We report the Grüneisen parameter, longitudinal speed of sound and linear thermal expansion coefficient at 300 K of 9 crystals that contain oxygen. All values were computed with PET-OMAD-S in UPET.

| crystal | Grüneisen parameter at 300 K | longitudinal speed of sound (km/s) | linear thermal expansion at 300 K (×10⁻⁶/K) |
|---|---|---|---|
| GaBO3 (R-3c) | 1.29 | 8.2 | 6.8 |
| ZrTi3O8 (C222) | 1.18 | 7.7 | 5.8 |
| GeO2 (I4_1/amd) | 0.93 | 7.3 | 4.9 |
| Mg3ZnO4 (Cm) | 0.48 | 7.1 | 3.5 |
| LuScP2O8 (I-4m2) | 1.72 | 7.1 | 9.6 |
| Sc2GaCu3O6 (C2/m) | 0.44 | 6.5 | 2.9 |
| ScTaO4 (P2/c) | 0.78 | 6.2 | 4.0 |
| ZrCdO3 (R-3) | 1.37 | 5.7 | 8.4 |
| Zn4SO3 (P-43m) | 0.65 | 5.6 | 4.7 |

In most cases, the crystals with a larger Grüneisen parameter also have a larger linear thermal expansion coefficient at 300 K. ScTaO4 and Zn4SO3 form an exception. ScTaO4 leads in Grüneisen parameter, with 0.78 against 0.65. Its linear thermal expansion coefficient at 300 K is smaller nonetheless, with 4.0 ×10⁻⁶/K against 4.7 ×10⁻⁶/K. At 9.6 ×10⁻⁶/K, LuScP2O8 shows the largest linear thermal expansion coefficient at 300 K of the set. Sc2GaCu3O6 shows the smallest, with 2.9 ×10⁻⁶/K.